Table of minimum direct gaps for crystals that contain carbon

Calculations with mBJ in VASP 6.6.1 yield the minimum direct gaps for 11 crystals that contain carbon. These values make up the table. The crystal structures had been relaxed beforehand with a different method, HSE06+D3. Unlike the other columns, the mean atomic mass requires no calculation beyond the formula.

| crystal | minimum direct gap (eV) | mean atomic mass (u) |
|---|---|---|
| MgH6C2 (P2_1/c) | 5.4 | 6.0 |
| H4CN2O (Pnma) | 7.3 | 7.5 |
| ZnH6C2 (P2_1/c) | 6.1 | 10.6 |
| H5C9SClO (P-1) | 1.8 | 11.6 |
| SnH9C3Cl (P2_1/m) | 6.6 | 14.2 |
| H4SeCN2 (Pnma) | 4.3 | 15.4 |
| CdH6C2 (P2_1/c) | 5.2 | 15.8 |
| H3SeC4 (P2_1/c) | 2.8 | 16.3 |
| CF4 (C2/c) | 15.6 | 17.6 |
| CS2 (rutile) | 3.9 | 25.4 |
| HgH6C2 (P2_1/c) | 5.6 | 25.6 |

Among these crystals, CF4 reaches the largest minimum direct gap. The crystal with the smallest minimum direct gap is H5C9SClO. The mean atomic mass does not follow the minimum direct gap in any evident way. The series ZnH6C2 6.1 eV, CdH6C2 5.2 eV, HgH6C2 5.6 eV replaces one element by its heavier homologues. The minimum direct gap shows no steady trend along it.